# Comparing maximum gap near the Fermi level and maximum atomic spin moment among point defects in crystals that contain zinc

The table below lists the calculated maximum gap near the Fermi level and maximum atomic spin moment of 9 point defects in crystals that contain zinc, obtained with PBEsol in VASP. The crystal structures had been relaxed beforehand with PBE.

```
crystal,crystal structure,defect,max. gap near the Fermi level (eV),max. spin moment of an atom (μB)
MgZnSi2N4,P2_1,"Si-on-N antisite (site 2 of 4), cell of 32 atoms",1.88,0.18
ZnSiO3,C2/m,"Zn vacancy, cell of 29 atoms",2.90,0.24
Mg3ZnF8,Pmmm,"Ag-doped, cell of 36 atoms",3.48,0.58
CaZnF4,I4_1/a,"Zn vacancy, cell of 23 atoms",5.59,0.17
Cu2ZnSnS4,I-42m,"Zn-on-Sn antisite, cell of 32 atoms",0.39,0.00
Zn2Al3InO8,Cm,"Al vacancy (site 2 of 3), cell of 27 atoms",2.14,0.38
Zn4SeS3,P3m1,"Zn vacancy (site 2 of 4), cell of 31 atoms",1.61,0.00
ZnCdTeSe,R3m,"Cd vacancy, cell of 27 atoms",0.83,0.00
MgZnO2,Pmn2_1,"Mg vacancy, +0.8% biaxial strain in the (001) plane, cell of 31 atoms",1.88,0.30
```

Among these crystals, the Zn vacancy in CaZnF4 has the largest maximum gap near the Fermi level at 5.59 eV, while the Zn-on-Sn antisite in Cu2ZnSnS4 has the smallest at 0.39 eV. There is a general trend for the maximum atomic spin moment to be larger where the maximum gap near the Fermi level is larger. Still, there are departures from the trend, such as the Zn vacancy in CaZnF4 and the Al vacancy in Zn2Al3InO8. Here the Zn vacancy in CaZnF4 has the larger maximum gap near the Fermi level, at 5.59 eV against 2.14 eV, while its maximum atomic spin moment is smaller, at 0.17 μB against 0.38 μB.